**Calculated band gap, ionisation energy and electron affinity of films that contain carbon**

The table lists the band gap, ionisation energy and electron affinity of 13 films that contain carbon, which we calculate with HSE06@PBE in GPAW 26.7.0. We use crystal structures that were previously relaxed with PBE.

| crystal | crystal structure | film | band gap (eV) | ionisation energy (eV) | electron affinity (eV) |
|---|---|---|---|---|---|
| MgC2(001) | I4/mmm | 5.6 Å | 4.6 | 7.74 | 3.173 |
| Ga2CS(11-20) | R3m | 7.0 Å | 1.8 | 5.73 | 3.967 |
| HfSiC2(10-10) | P6_3mc | 8.8 Å | 1.2 | 4.87 | 3.644 |
| CaCN2(11-20) | R-3m | 3.7 Å | 4.6 | 6.23 | 1.639 |
| CO2(100) | P4_12_12 | 8.2 Å | 7.3 | 10.78 | 3.466 |
| Si5PbC6(10-10) | P31m | 9.6 Å | 2.3 | 6.36 | 4.012 |
| Li3LaSeC(11-20) | P3m1 | 10.1 Å | 1.6 | 3.25 | 1.691 |
| Al2TeC(11-20) | R3m | 5.5 Å | 0.9 | 4.83 | 3.924 |
| SiC(110) | zinc blende | 15.5 Å, H-capped | 2.6 | 5.65 | 3.039 |
| GeSiC2(110) | I-42d | 7.9 Å, H-capped | 3.2 | 5.42 | 2.230 |
| SnC(110) | zinc blende | 9.0 Å, H-capped | 2.5 | 4.97 | 2.488 |
| NaLiC2(100) | Imm2 | 6.1 Å | 4.5 | 5.85 | 1.402 |
| SnCO4(100) | I-4 | 9.7 Å | 3.7 | 9.70 | 5.959 |

The data show a broad trend in which the ionisation energy is higher where the band gap is larger. GeSiC2(110) departs from this trend: its band gap is larger than that of Si5PbC6(10-10) (3.2 eV against 2.3 eV), yet its ionisation energy is lower (5.42 eV against 6.36 eV). The band gap ranges from 0.9 eV for Al2TeC(11-20) to 7.3 eV for CO2(100).